## Table of crystals that contain nickel with formation energy and maximum atomic spin moment

The numbers below are calculated, not measured: formation energy and maximum atomic spin moment for 7 crystals that contain nickel, obtained with PBE in VASP. Only the mean atomic mass is not a result of the calculations, since it is just the formula weight divided by the number of atoms.

| crystal | mean atomic mass (u) | formation energy (eV/atom) | max. spin moment of an atom (μB) |
|---|---|---|---|
| Ni2Ag3Sn2 (Pnma) | 96.9 | -0.017 | 0.00 |
| Hf2Ti2Mn5Ni3 (P6_3/mmc) | 75.3 | -0.301 | 1.47 |
| Co3Ni3Pd2 (Pm) | 70.7 | 0.078 | 1.86 |
| Ni3Pd (I4/mmm) | 70.6 | 0.031 | 0.72 |
| MnCo6Ni5 (P3m1) | 58.5 | 0.011 | 1.67 |
| Co3NiPtSi5 (P4mm) | 57.1 | -0.328 | 0.60 |
| Ti3AlNi12 (P-6m2) | 54.7 | -0.474 | 0.00 |

Looking down the columns, crystals with a larger maximum atomic spin moment usually also show a higher formation energy. For Co3NiPtSi5 and Ni2Ag3Sn2, the maximum atomic spin moment is 0.60 μB and 0.00 μB, and the formation energy is -0.328 eV/atom and -0.017 eV/atom. Here the crystal with the larger maximum atomic spin moment has the lower formation energy, against the tendency. The 3 crystals that contain cobalt have a mean maximum atomic spin moment of 1.38 μB, and the rest have a mean of 0.55 μB.